### Crystals of three elements: Debye temperature, elastic constant C33, Poisson's ratio and elastic constant C11

For 9 crystals of three elements, the Debye temperature, elastic constant C33, Poisson's ratio and elastic constant C11 were calculated with PET-OMat-S in UPET 0.3.1. The values are given below.

```
crystal,structure,elastic Debye temperature (K),C33 (GPa),Poisson's ratio,C11 (GPa)
Co2RhRu2,R3m,494.58,429,0.234,424.1
FeCo3Ni,R3m,442.03,347,0.305,309.4
MgAl3Si8,R-3m,431.22,100,0.313,122.0
Nb3AlRu2,P4/mmm,365.45,213,0.331,290.0
AlGa5As6,P3m1,326.62,126,0.235,118.7
CoCu2Ag,R-3m,309.17,211,0.350,216.9
AlCuPt2,P3m1,278.87,317,0.352,262.6
ZrTaGe2,R-3m,272.03,151,0.350,185.2
NiPtSi,I-4m2,265.87,220,0.398,247.9
```

The elastic constant C11 of Co2RhRu2, 424.1 GPa, is the highest elastic constant C11 in the table. At the other end stands AlGa5As6 with 118.7 GPa. A higher elastic constant C33 tends to go with a higher elastic constant C11, though not in every case. Against the tendency, the elastic constant C11 of AlGa5As6 is lower than that of MgAl3Si8 (118.7 GPa against 122.0 GPa), although AlGa5As6 has the higher elastic constant C33 (126 GPa against 100 GPa). Mean elastic constant C11: 316.8 GPa for the 3 crystals that contain cobalt, 204.4 GPa for all others.